# Point defects in crystals that contain tantalum: change in volume per atom and distance to the site's neighbours

Below are the change in volume per atom and distance to the site's neighbours of 12 point defects in crystals that contain tantalum. All values were calculated with MACE-MPA-0 using MACE.

| crystal | crystal structure | defect | change in volume (%) | mean distance to neighbours (Å) |
|---|---|---|---|---|
| Ta2O5 | Cmmm | 25% Bi | 4.7 | 2.11 |
| TaNbN2 | P-6m2 | C-doped, cell of 36 atoms | 0.2 | 2.21 |
| TaCo3 | Cu3Au type | 25% W | -1.0 | 2.55 |
| TaCo2Ru | P4/mmm | Pd-doped, cell of 32 atoms | 0.2 | 2.67 |
| ScTaSi2O8 | I-4m2 | Ga-doped, cell of 36 atoms | 2.0 | 1.81 |
| Ta2NbGe6 | C222 | 16.7% Si | -2.0 | 2.77 |
| Li2TaNbO6 | R3 | Hg-doped, cell of 40 atoms | 3.3 | 2.43 |
| Ba2TaSnO6 | P4/mmm | 12.5% K | -2.5 | 3.00 |
| ScTaC2 | R-3m | O-doped, cell of 28 atoms | -0.2 | 2.33 |
| Ta2W2Si7Ge | Cm | 3.57% As | 0.5 | 2.70 |
| Ta2AsP | Imm2 | 20% Se | 1.3 | 2.63 |
| Ti2Ta3Nb2C7 | R3m | 14.3% B | 1.6 | 2.28 |

Ta2O5 with 25% Bi comes out on top for change in volume per atom with 4.7 %, while Ba2TaSnO6 with 12.5% K sits at the bottom with -2.5 %. On the whole, the distance to the site's neighbours goes down as the change in volume per atom goes up, although some crystals may not fit the trend. A case that breaks the pattern is Hg-doped Li2TaNbO6 next to C-doped TaNbN2. Its change in volume per atom is larger, 3.3 % compared with 0.2 %, and still its distance to the site's neighbours is larger, 2.43 Å compared with 2.21 Å. The same happens with Ta2W2Si7Ge with 3.57% As and TaCo3 with 25% W. At 0.5 %, Ta2W2Si7Ge with 3.57% As has the larger change in volume per atom (-1.0 % for TaCo3 with 25% W), and still its distance to the site's neighbours of 2.70 Å is larger than the 2.55 Å found for TaCo3 with 25% W.